### Band gaps for a set of crystals that contain yttrium

Here are calculated values for 9 crystals that contain yttrium, covering band gaps, obtained with PBE using SIESTA. The crystal structures were relaxed beforehand with PBEsol. The mean atomic mass does not depend on the calculations at all, as it is fixed by the formula.

| crystal | structure | mean atomic mass (u) | band gap (eV) |
|---|---|---|---|
| LaYAl2O6 | R32 | 38 | 4.581 |
| La2YScBe4O10 | P1 | 34 | 4.280 |
| La3YO6 | Cm | 60 | 3.923 |
| YSb5O12 | R-3m | 49 | 3.054 |
| Lu2YAlO6 | I4/m | 56 | 2.997 |
| YSc3Ga2N6 | P3m1 | 37 | 0.267 |
| YNbPd | I4mm | 96 | 0.000 |
| Y2AlGaPd8 | Cmmm | 94 | 0.000 |
| Y2PdPtBi2 | R3m | 150 | 0.000 |

The band gap and the mean atomic mass broadly run against each other here: where the first is larger, the second is usually lower. This does not hold for La3YO6 and YSc3Ga2N6: the band gap of La3YO6 is larger (3.923 eV compared with 0.267 eV), but its mean atomic mass is higher, 60 u against 37 u. The mean band gap is 3.767 eV over the 5 crystals that contain oxygen and 0.067 eV over the others.

As is usual for PBE, the calculated band gaps are likely smaller than the measured ones. Calculations like these do not tell us whether all of these crystals can actually be made, and some of them exist only on paper.